### Computed mean nearest-neighbour distance, work function and layer spacing across sheets that contain zirconium

The mean nearest-neighbour distance, work function and layer spacing of 11 sheets that contain zirconium were computed in VASP at the PBE+D3(BJ) level and are listed here.

```
crystal                        form  mean nearest-neighbour distance (Å)  work function (eV)  layer spacing (Å)
ZrHf3TeSe7                 2 layers                                2.680                5.06               6.20
ZrTe2                      3 layers                                2.890                4.89               6.58
ZrSnSe4                    2 layers                                2.694                5.85               6.10
Zr2HfSnTe8                 2 layers                                2.878                5.07               6.60
ZrCl        turned 180°, Cl over Cl                                2.628                3.83               9.34
ZrHfTaSe6                  2 layers                                2.623                5.00               6.08
ZrTaSnS6                   2 layers                                2.502                5.55               5.73
ZrTiPTe2                   2 layers                                2.643                4.94               9.49
ZrMoS4                     2 layers                                2.446                6.15               5.96
ZrHfTeSe3                  2 layers                                2.700                5.04               6.27
ZrTiSe4                    2 layers                                2.587                5.34               5.99
```

Of all entries, ZrTe2 reaches the largest mean nearest-neighbour distance (2.890 Å) and ZrMoS4 the smallest (2.446 Å). In most pairs, the crystal with the larger layer spacing also has the larger mean nearest-neighbour distance. The tendency fails for ZrCl and ZrSnSe4. Although ZrCl has the larger layer spacing, 9.34 Å against 6.10 Å, its mean nearest-neighbour distance of 2.628 Å is smaller than the 2.694 Å of ZrSnSe4.